This page collects calculated distance to the site's neighbours and density of states near the Fermi level for 9 point defects in crystals that contain oxygen. The calculations used rev-vdW-DF2 in VASP 6.6.1.

\begin{tabular}{lrrrr}
\hline
crystal & crystal structure & defect & mean distance to neighbours (Å) & DOS within 0.4 eV of the Fermi level (states/eV per atom) \\
\hline
CuSn3O4 & P4mm & Sb-doped, cell of 32 atoms & 2.1169 & 0.12 \\
SnO & Pmmn & 12.5\% Ga, −1.6\% biaxial strain in the (100) plane & 2.1104 & 0.13 \\
WSnO5 & Pmma & 5\% H & 2.0414 & 0.16 \\
CuSn5O6 & P4mm & 8.33\% N & 1.9203 & 0.19 \\
CuSnO2 & P4mm & 12.5\% Ga & 1.9337 & 0.26 \\
VCuO4 & Imma & 25\% Cr & 1.6382 & 0.35 \\
TiBrO & Pmmn & 12.5\% Te & 2.6419 & 0.56 \\
VClO & Pmmn & 25\% Co & 2.2273 & 0.65 \\
NiO & rock salt & Sb-doped, cell of 32 atoms & 2.0728 & 0.66 \\
\hline
\end{tabular}

The highest density of states near the Fermi level in the table belongs to Sb-doped NiO, at 0.66 states/eV per atom. The lowest belongs to Sb-doped CuSn3O4, at 0.12 states/eV per atom. We see no clear pattern between density of states near the Fermi level and distance to the site's neighbours in this set. Averaged over the 5 crystals that contain tin, the density of states near the Fermi level is 0.17 states/eV per atom. For the rest it is 0.56 states/eV per atom.